### Results for crystals of three elements: elastic constant C44, elastic constant C13 and density

Below are calculated values for 18 crystals of three elements. The table gives the elastic constant C44, elastic constant C13 and density, computed with PET-OMat-S in UPET.

| crystal | structure | C44 (GPa) | C13 (GPa) | density (g/cm³) |
|---|---|---|---|---|
| Pt6Si2Ge | P-62m | 66 | 164 | 15.71 |
| TaCu2Ru | P4/mmm | 102 | 148 | 12.23 |
| PdWSi | I4mm | 91 | 186 | 12.19 |
| Ti3Ta5C4 | P3m1 | 15 | 113 | 11.23 |
| NiPd5Te6 | P-3m1 | 19 | 68 | 8.75 |
| Cu2PdSn | P-6m2 | 28 | 82 | 8.49 |
| Nb3V3Fe2 | R3m | 78 | 155 | 7.85 |
| TaAlC2 | P6_3mc | 74 | 121 | 7.26 |
| NbVC | P3m1 | 56 | 127 | 6.83 |
| LaCd2Ge2 | P-3m1 | 11 | 38 | 6.66 |
| Cu4As2S | P4/mmm | 5 | 48 | 6.05 |
| InB6Sb7 | R3m | 1 | 30 | 5.95 |
| AgPO3 | R-3 | 17 | 48 | 5.66 |
| Ti3Al2Mo | P-3m1 | 46 | 74 | 5.04 |
| ZnRuP2 | R3m | 1 | 73 | 4.96 |
| CdCu3S4 | P3m1 | 10 | 55 | 4.60 |
| Al3CoN | R3m | 23 | 80 | 3.94 |
| Na6SeC | P-6m2 | 5 | 8 | 2.04 |

Of the crystals in the table, 3 contain tantalum. They average 64 GPa in elastic constant C44. The remaining crystals average 30 GPa. In general, a higher elastic constant C44 goes with a higher elastic constant C13. LaCd2Ge2 and ZnRuP2 break the tendency. With 11 GPa, LaCd2Ge2 has a higher elastic constant C44 than ZnRuP2, which has 1 GPa. Yet the elastic constant C13 of LaCd2Ge2, 38 GPa, is lower than that of ZnRuP2, 73 GPa.